This data set holds 6 films that contain molybdenum with their surface energy and work function, all calculated with r2SCAN+D3(BJ) using the unnamed code.

```
crystal,crystal structure,film,surface energy (J/m²),work function (eV)
BaMo3Te3(0001),P6_3/m,11.4 Å,0.99,3.27
MgMoN2(11-20),P6_3/mmc,5.8 Å,3.79,3.35
TiMoN(110),I4_1md,5.9 Å,3.36,3.47
W2MoSi6(001),C222,13.2 Å,2.58,4.19
MoSi2(11-20),P6_222,8.4 Å,2.70,4.34
WMoN2(10-10),P-3m1,7.3 Å,2.68,4.51
```

Across these crystals, the surface energy and the work function varied without any clear relation to each other. WMoN2(10-10) came out with the largest work function (4.51 eV), while BaMo3Te3(0001) had the smallest (3.27 eV).